# Calculated density, lattice parameter b and lattice parameter c for crystals of space group C2 that contain platinum

Listed below are 6 crystals of space group C2 that contain platinum. Their density, lattice parameter b and lattice parameter c were calculated in VASP with PBE.

```
crystal     density (g/cm³)  b (Å)  c (Å)
PdPtF8                  5.5   6.04  6.712
Al8Cu2PtRu              5.7   6.04  7.900
Al8Ag2PtRu              6.0   5.79  8.369
Cu3Pt7                 17.5   4.75  7.128
Al8Cu3Pt                5.4   6.08  7.956
Al8Ni2PtRu              5.7   5.98  7.866
```

Where lattice parameter b is larger, density is mostly lower. Of all entries, Al8Cu3Pt has the largest lattice parameter b and Cu3Pt7 the smallest lattice parameter b, with 6.08 Å and 4.75 Å.